# Shortest interatomic distance and volume per atom of crystals with the fcc structure

I ran 7 crystals with the fcc structure through the unnamed plane-wave code at the LDA level. The table gives their shortest interatomic distance and volume per atom.

| crystal | shortest distance (Å) | volume per atom (Å³) |
|---|---|---|
| Ag | 2.829 | 16.0 |
| Al | 2.817 | 15.8 |
| Au | 2.862 | 16.6 |
| Cu | 2.488 | 10.9 |
| Ir | 2.695 | 13.8 |
| Pt | 2.754 | 14.8 |
| Rh | 2.655 | 13.2 |

Of all these crystals, Au has the largest volume per atom and Cu the smallest. The values are 16.6 Å³ and 10.9 Å³. There's no exception in this table. The ranking by volume per atom matches the ranking by shortest interatomic distance exactly.